The table lists the minimum direct gap, effective hole mass and effective electron mass of 7 crystals that contain oxygen, calculated with PBEsol in VASP. Relaxation of the crystal structures had been done with PBE before the present calculations.

| crystal | minimum direct gap (eV) | hole mass (mₑ) | electron mass (mₑ) |
|---|---|---|---|
| ScZnInO4 (R3m) | 1.69 | 1.955 | 0.248 |
| Ti2Sn3O10 (Cmmm) | 1.53 | 1.722 | 0.733 |
| ZrSn2PbO6 (P4/mmm) | 1.33 | 0.458 | 0.254 |
| NbVO5 (Pmn2_1) | 2.06 | 2.381 | 1.826 |
| LiAuO (Fddd) | 0.71 | 0.329 | 1.263 |
| Li2WSnO6 (R3) | 2.78 | 2.323 | 0.758 |
| Li2TaAsO6 (R3) | 3.12 | 2.165 | 0.724 |

Of the crystals in the table, Li2TaAsO6 has the largest minimum direct gap, 3.12 eV, and LiAuO the smallest minimum direct gap, 0.71 eV. As a tendency, the effective hole mass is larger in those crystals whose minimum direct gap is larger. Li2TaAsO6 and NbVO5 depart from this pattern. The minimum direct gap is larger for Li2TaAsO6 (3.12 eV) than for NbVO5 (2.06 eV), yet the effective hole mass of Li2TaAsO6, at 2.165 mₑ, is smaller than the 2.381 mₑ found for NbVO5.